## Values of volume per atom, formation energy and density across crystals that contain silver

We ran LDA calculations in VASP 6.6.1 on 9 crystals that contain silver and collected their volume per atom, formation energy and density in the table below.

```
crystal           volume per atom (Å³)  formation energy (eV/atom)  density (g/cm³)
ZnAg2SiSe4 (I-4)                22.811                       −0.33             5.69
CoAgSb2 (P-3m1)                 18.968                       −0.09             8.98
InAg6Sn (P4/mmm)                17.354                       −0.04            10.53
Mg3Ag5 (C222)                   16.638                       −0.22             7.64
Al2AgAu (Cmmm)                  16.414                       −0.09             9.07
ZnAg3 (Cmmm)                    15.444                       −0.03            10.46
Ag2RhIr (P3m1)                  14.761                        0.15            14.37
ZnAg (P4/mmm)                   14.628                       −0.06             9.83
LiLa4AgO8 (Cmmm)                13.038                       −3.00             7.26
```

On the whole, the density goes up as the formation energy goes up. Expect some exceptions. An exception to watch for is ZnAg2SiSe4. Its formation energy of −0.33 eV/atom is above the −3.00 eV/atom of LiLa4AgO8, and still its density (5.69 g/cm³) is lower than that of LiLa4AgO8 (7.26 g/cm³). Of all the entries, Ag2RhIr has the highest density, at 14.37 g/cm³, and ZnAg2SiSe4 has the lowest, at 5.69 g/cm³.